**Crystals of two elements: computed product of resistivity and mean free path, volume per atom and density**

Calculations with revPBE, carried out in VASP 6.6.1, give the product of resistivity and mean free path, volume per atom and density of the 7 crystals of two elements listed below.

| crystal | resistivity × mean free path (×10⁻¹⁶ Ω m²) | volume per atom (Å³) | density (g/cm³) |
|---|---|---|---|
| TiN (rock salt) | 6.112 | 9.75 | 5.27 |
| AlNi (P4/mmm) | 7.473 | 12.31 | 5.78 |
| AlRu (CsCl type) | 5.705 | 13.71 | 7.76 |
| WMo (CsCl type) | 7.336 | 15.99 | 14.53 |
| TiMo (CsCl type) | 3.738 | 16.09 | 7.42 |
| AuW (CsCl type) | 6.089 | 16.92 | 18.69 |
| TaMo (CsCl type) | 7.014 | 17.01 | 13.52 |

As far as this table shows, the product of resistivity and mean free path cannot be told from the volume per atom. Close in volume per atom (15.99 Å³ and 16.09 Å³), the crystals WMo and TiMo are far apart in product of resistivity and mean free path, at 7.336 ×10⁻¹⁶ Ω m² and 3.738 ×10⁻¹⁶ Ω m². At one end of the range lies AlNi, with a product of resistivity and mean free path of 7.473 ×10⁻¹⁶ Ω m². At the other lies TiMo, with 3.738 ×10⁻¹⁶ Ω m².